## Static permittivity, refractive index and volume per atom of crystals that contain phosphorus

Each row of the table is one of 6 crystals that contain phosphorus. The columns hold static permittivity, refractive index and volume per atom. These were obtained from calculations with PBEsol in the unnamed plane-wave code.

```
crystal	structure	static relative permittivity	long-wavelength refractive index	volume per atom (Å³)
AlPSe2S2	C2	8.9	2.505	23.78
Al4AsP3	Amm2	10.8	2.930	21.03
CuPN2	I-42d	11.1	2.623	9.46
Al4GaAsP4	R3m	11.2	3.000	20.85
MgCdSi2P4	I-4	12.3	3.154	20.81
Ba3P2O8	R-3m	16.1	1.839	14.40
```

In this table, a larger volume per atom tends to go with a lower static permittivity. The tendency has exceptions. Compare MgCdSi2P4 with CuPN2. The volume per atom is 20.81 Å³ for MgCdSi2P4 and 9.46 Å³ for CuPN2, so it is larger for MgCdSi2P4. The static permittivity is 12.3 for MgCdSi2P4 and 11.1 for CuPN2, which is higher for MgCdSi2P4. The volume per atom ranges from 9.46 Å³ for CuPN2 to 23.78 Å³ for AlPSe2S2.